These 9 point defects in crystals that contain oxygen are listed with their distance to the site's neighbours, maximum atomic spin moment and change in volume per atom, which we calculated with PBEsol in the unnamed plane-wave code.

\begin{tabular}{lrrrrr}
\hline
crystal & crystal structure & defect & mean distance to neighbours (Å) & max. spin moment of an atom (μB) & change in volume (\%) \\
\hline
In2Si2O7 & C2/m & B-doped, cell of 44 atoms & 1.48 & 0.403 & -1.428 \\
NbVO4 & Imm2 & 6.25\% N & 1.79 & 1.102 & -0.433 \\
Bi2SeO2 & I4/mmm & Co-doped, cell of 25 atoms & 1.83 & 1.443 & -1.312 \\
TiNi4GeO8 & F-43m & 3.12\% N & 1.88 & 1.511 & -0.252 \\
SiO2 & P4\_12\_12 & 12.5\% Nb & 1.90 & 0.404 & 10.961 \\
ZrHfTi2O8 & Cm & Al-doped, cell of 36 atoms & 1.92 & 0.192 & -0.779 \\
Ga3InCu4O8 & P2/m & 12.5\% Pd & 1.98 & 0.253 & 0.508 \\
VO2 & P4\_2/mnm & Ag-doped, cell of 24 atoms & 2.19 & 0.889 & 5.602 \\
LiNbO3 & R3c & Pd-doped, cell of 70 atoms & 2.29 & 0.696 & 1.100 \\
\hline
\end{tabular}

Pd-doped LiNbO3 has the largest distance to the site's neighbours in the table, 2.29 Å, while B-doped In2Si2O7 has the smallest, 1.48 Å. Crystals with a larger change in volume per atom tend to have a larger distance to the site's neighbours as well, though not in every case. TiNi4GeO8 with 3.12% N breaks this: its change in volume per atom is larger than that of Al-doped ZrHfTi2O8, −0.252 % against −0.779 %, yet its distance to the site's neighbours is smaller, 1.88 Å against 1.92 Å.